# Computed Debye temperature and elastic constant C44 in crystals that contain palladium

The table below lists the Debye temperature and elastic constant C44 of 8 crystals that contain palladium, which I calculated with MACE-MPA-0 in MACE 0.3.16. I have included the mean atomic mass, but it was not calculated in the same sense as the other columns. It comes from the formula alone.

```
crystal      structure  elastic Debye temperature (K)  C44 (GPa)  mean atomic mass (u)
PdIr            P4/mmm                            347        144                 149.3
Pd3Pt       Cu3Au type                            271         85                 128.6
InPd5            P-62m                            263         39                 107.8
YPdSn     half-Heusler                            185         13                 104.7
SrPd2AsP          I4mm                            255         36                  81.3
Fe2PdRu         P4/mmm                            396        108                  79.8
Pd2SiGe           Pmm2                            297         52                  78.4
Mg2Pd           P6_222                            293         16                  51.7
```

If I compare two crystals from the table, the one with the higher Debye temperature more often than not has the higher elastic constant C44. Not every pair fits. For Mg2Pd and InPd5 the Debye temperature is 293 K and 263 K, the elastic constant C44 16 GPa and 39 GPa, so Mg2Pd has the lower elastic constant C44 in spite of its higher Debye temperature. I find the highest elastic constant C44 for PdIr, at 144 GPa, and the lowest for YPdSn, at 13 GPa.